# Crystals that contain sulfur and their computed effective hole mass and band gap

We computed effective hole mass and band gap with r2SCAN in Quantum ESPRESSO for 17 crystals that contain sulfur, and the table gives the results. The geometries come from an earlier relaxation with PBEsol. The mean atomic mass simply comes from the formula and is not an output of the calculations.

```
crystal              mean atomic mass (u)  hole mass (mₑ)  band gap (eV)
HgSiCS (P3m1)                          68           0.286          0.445
MgHg3S4 (Pm)                           94           0.202          0.495
LiAuH2S2 (Pm)                          45           0.376          0.960
CrAuS2 (R-3m)                          78           0.490          1.047
CsCuS2 (Cmcm)                          65           2.369          1.085
CrCuS2 (R-3m)                          45           0.590          1.179
B2CS (R3m)                             16           0.388          1.204
MgZnHgS3 (P3m1)                        64           0.422          1.212
CdS (wurtzite)                         72           0.381          1.524
ZnSiCS (P3m1)                          34           0.565          1.744
Cs2Pt3S4 (Fmmm)                       109           1.205          1.845
CaZn2Cd3S6 (P3m1)                      58           0.624          1.866
RbLaS2 (R-3m)                          72           0.742          2.891
Na4CrSO8 (Amm2)                        22           3.821          3.183
ZnBeS2 (P3m1)                          35           0.576          3.573
Li2S (antifluorite)                    15           0.741          3.872
MgS (P6_3mc)                           28           0.795          4.090
```

On the whole, the band gap follows the effective hole mass: a crystal with a larger effective hole mass usually has a larger band gap. Look at CsCuS2 and ZnBeS2 to see that the rule is not strict: CsCuS2 has a larger effective hole mass (2.369 mₑ against 0.576 mₑ), but a smaller band gap (1.085 eV against 3.573 eV).